Summary of band gaps for crystals of space group F-43m

The table below lists the band gaps of 10 crystals of space group F-43m, as calculated with vdW-DF-cx in SIESTA 5.4.2. All crystal structures had been relaxed with PBE before the present calculations were made. The values of mean atomic mass were taken from the formulas and are not outputs of the calculations.

| crystal | mean atomic mass (u) | band gap (eV) |
|---|---|---|
| Cr4AlCuS8 | 40 | 0.000 |
| Cr4GaCuS8 | 43 | 0.000 |
| Cr4InCuS8 | 46 | 0.000 |
| MgZnIn4O8 | 48 | 1.436 |
| Zr5SnN8 | 49 | 0.843 |
| SrTiSnPbO6 | 56 | 2.776 |
| ZnIn4HgO8 | 61 | 0.544 |
| SrTiSnPbS6 | 65 | 0.000 |
| Hf5SnN8 | 80 | 0.795 |
| SrTiSnPbSe6 | 94 | 0.000 |

The values of mean atomic mass do not follow those of band gap in any recognizable pattern here. Separating the 3 crystals that contain oxygen from the rest gives mean band gaps of 1.585 eV and 0.234 eV, respectively.